Here we turn to 17 crystals that contain nickel. Their bulk modulus, Drude plasma energy, elastic constant C11 and minimum optical phonon frequency, as listed in the table, come from calculations with PBEsol performed in the unnamed code.

| crystal | structure | bulk modulus (GPa) | Drude plasma energy (eV) | C11 (GPa) | min. optical phonon at Γ (cm⁻¹) |
|---|---|---|---|---|---|
| In4NiAg | P4/mmm | 75.48 | 6.939 | 114.1 | 73.8 |
| InNiCu | I4mm | 140.84 | 6.871 | 145.4 | 152.1 |
| In2Ni3Sb | P6/mmm | 123.34 | 5.126 | 191.7 | 59.9 |
| NiSb | NiAs type | 129.99 | 6.356 | 196.8 | 133.3 |
| In2Ni3Au | P6/mmm | 128.25 | 4.995 | 204.2 | 28.9 |
| LuNi2 | cubic Laves | 146.89 | 3.252 | 209.0 | 117.9 |
| TiAlNiRh | P4mm | 188.26 | 4.303 | 243.9 | 127.1 |
| NiPtGe | P4/nmm | 209.87 | 3.471 | 258.2 | 73.2 |
| NiCu2Ru | I4/mmm | 214.09 | 3.459 | 263.4 | 171.2 |
| Al3NiCu2 | P-3m1 | 147.84 | 6.577 | 266.1 | 113.3 |
| Mg2Ni3B | R-3m | 152.73 | 3.982 | 286.1 | 125.5 |
| TaAl3Ni2 | P4/mmm | 171.57 | 4.756 | 288.6 | 107.6 |
| HfNiGe | P6_3mc | 161.55 | 2.007 | 293.1 | 112.9 |
| Ni2Ir2SiGe | P4mm | 248.40 | 3.430 | 298.3 | 75.9 |
| Al3NiIrRu | P4mm | 210.63 | 4.593 | 344.0 | 108.4 |
| NiRu5 | P-6m2 | 320.37 | 7.071 | 572.2 | 83.8 |
| NiIr3 | P4/mmm | 341.09 | 7.538 | 637.1 | 108.7 |

The highest elastic constant C11 in the table, 637.1 GPa, belongs to NiIr3, whereas In4NiAg has the lowest, 114.1 GPa. Where the elastic constant C11 is higher, the bulk modulus is usually higher too.

Counter to this trend, the elastic constant C11 of HfNiGe (293.1 GPa) is higher than that of NiCu2Ru (263.4 GPa), and yet the bulk modulus of HfNiGe (161.55 GPa) is lower than that of NiCu2Ru (214.09 GPa). Of the crystals listed, 3 contain iridium. Their mean elastic constant C11 is 426.5 GPa, against 252.3 GPa for the remainder.